# Calculated mean nearest-neighbour distance and surface energy of films that contain magnesium

We calculated the mean nearest-neighbour distance and surface energy of 10 films that contain magnesium. The method was rigid-ion Morse, and the program was LAMMPS.

```
crystal         crystal structure    film  mean nearest-neighbour distance (Å)  surface energy (J/m²)
Mg5ZnO6(100)                 C2/m  13.6 Å                                 2.07                  2.003
Mg2ZnO3(001)                 Immm   9.0 Å                                 2.05                  1.989
Mg5Zn2O7(100)                C2/m   9.4 Å                                 2.05                  1.459
Mg3ZnO4(11-20)               R-3m   6.0 Å                                 2.02                  1.977
MgZnO2(100)                  Pmmn   6.0 Å                                 2.00                  1.963
MgO(001)                    Pm-3n   9.4 Å                                 1.95                  1.568
MgCoO2(100)                Pmn2_1   6.6 Å                                 1.94                  1.238
MgZn3O4(010)                   Cm   8.2 Å                                 1.94                  1.271
MgZn2O3(100)               Cmc2_1   4.9 Å                                 1.93                  1.283
MgTi2O5(001)                 Cmcm  10.0 Å                                 1.84                  1.409
```

In most cases, a crystal with a higher surface energy also has a larger mean nearest-neighbour distance. This is a tendency, not a law. MgCoO2(100) and MgTi2O5(001) are a counterexample. With 1.409 J/m² against 1.238 J/m², MgTi2O5(001) has the higher surface energy. But its mean nearest-neighbour distance is smaller: 1.84 Å, against 1.94 Å for MgCoO2(100). Mg5ZnO6(100) has the largest mean nearest-neighbour distance in the table, 2.07 Å. MgTi2O5(001) has the smallest, 1.84 Å.